### Data on bulk modulus and Young's modulus for crystals of space group Cm that contain sulfur

For 13 crystals of space group Cm that contain sulfur, the table reports bulk modulus and Young's modulus. All entries come from PBE+D3(BJ) calculations run in the unnamed code.

| crystal | bulk modulus (GPa) | Young's modulus (GPa) |
|---|---|---|
| In3TeSeS | 23 | 33.6 |
| In6Te2SeS3 | 27 | 35.5 |
| In6TeSe3S2 | 26 | 36.3 |
| Nb2Se3SBr4 | 27 | 40.2 |
| Sn4Se5S3 | 34 | 52.0 |
| P4SeS5 | 29 | 53.8 |
| P4Se5S | 30 | 61.2 |
| ZrHf2Se5S | 36 | 64.5 |
| Zr2HfSe5S | 37 | 64.5 |
| Zr3Se5S | 37 | 64.5 |
| NbWSe2S2 | 59 | 101.6 |
| Mo3Se2S4 | 60 | 103.7 |
| TaWS4 | 62 | 105.8 |

Values of Young's modulus range from 33.6 GPa for In3TeSeS up to 105.8 GPa for TaWS4. In general, a higher Young's modulus goes with a higher bulk modulus in this table. For In6TeSe3S2 (Young's modulus 36.3 GPa, bulk modulus 26 GPa) and In6Te2SeS3 (Young's modulus 35.5 GPa, bulk modulus 27 GPa), the tendency fails: the higher Young's modulus belongs to In6TeSe3S2, yet its bulk modulus is lower. The 3 crystals that contain indium have a mean Young's modulus of 35.1 GPa, the others one of 71.2 GPa.